## Calculated Debye temperature and estimated Vickers hardness for crystals of two elements

The table lists Debye temperature and estimated Vickers hardness for 7 crystals of two elements. All values were calculated with Tersoff in LAMMPS.

| crystal | elastic Debye temperature (K) | estimated Vickers hardness (GPa) |
|---|---|---|
| GaAs (zinc blende) | 316.09 | 5.83 |
| Si3Ge5 (Amm2) | 375.16 | 6.33 |
| Si5Ge3 (Amm2) | 414.77 | 6.24 |
| SiGe (Cm) | 448.97 | 8.44 |
| SiGe (P-3m1) | 450.69 | 8.51 |
| SiGe (zinc blende) | 453.00 | 8.60 |
| Si7Ge (P-43m) | 532.69 | 8.00 |

Sort the crystals by estimated Vickers hardness. The Debye temperature then mostly rises along the list. So a higher estimated Vickers hardness tends to go with a higher Debye temperature. Compare SiGe (P-3m1) with Si7Ge. SiGe (P-3m1) has the higher estimated Vickers hardness: 8.51 GPa against 8.00 GPa. Its Debye temperature is lower, though: 450.69 K against 532.69 K. The highest estimated Vickers hardness in the table belongs to SiGe (zinc blende). The lowest belongs to GaAs.